For 10 crystals of space group P4/mmm, the bulk modulus and formation energy were calculated with PET-OMat-S, using UPET. The results are gathered in the table below. Unlike the other columns, the mean atomic mass does not come from the calculations but from the formula of each crystal.

| crystal | bulk modulus (GPa) | formation energy (eV/atom) | mean atomic mass (u) |
|---|---|---|---|
| Nb5WMo4 | 214.6 | −0.08 | 103.2 |
| Hg2Pd | 62.1 | −0.14 | 169.2 |
| NbIn2Ni9 | 171.5 | −0.16 | 70.9 |
| La6AlPb | 38.1 | −0.28 | 133.5 |
| Sn3PbSe3S | 46.1 | −0.45 | 104.0 |
| Al3PtRu2 | 191.7 | −0.82 | 79.7 |
| Al6PtRh4Ir | 192.9 | −1.03 | 80.1 |
| TiAlN2 | 221.8 | −1.36 | 25.7 |
| ZrHfTi2N4 | 257.8 | −1.75 | 52.7 |
| Ba2Sr2TeSe3 | 35.5 | −1.94 | 101.8 |

Of all the crystals listed, ZrHfTi2N4 has the highest bulk modulus, at 257.8 GPa. The lowest bulk modulus belongs to Ba2Sr2TeSe3, at 35.5 GPa. Crystals with a higher bulk modulus tend to have a lower mean atomic mass. The tendency is not without exceptions. Compare Nb5WMo4 with NbIn2Ni9: the bulk modulus of Nb5WMo4, 214.6 GPa, is higher than the 171.5 GPa of NbIn2Ni9, and yet the mean atomic mass of Nb5WMo4, 103.2 u, is higher than that of NbIn2Ni9, 70.9 u. Likewise, Hg2Pd has a higher bulk modulus than Ba2Sr2TeSe3 (62.1 GPa and 35.5 GPa), and still its mean atomic mass is higher, at 169.2 u for Hg2Pd and 101.8 u for Ba2Sr2TeSe3.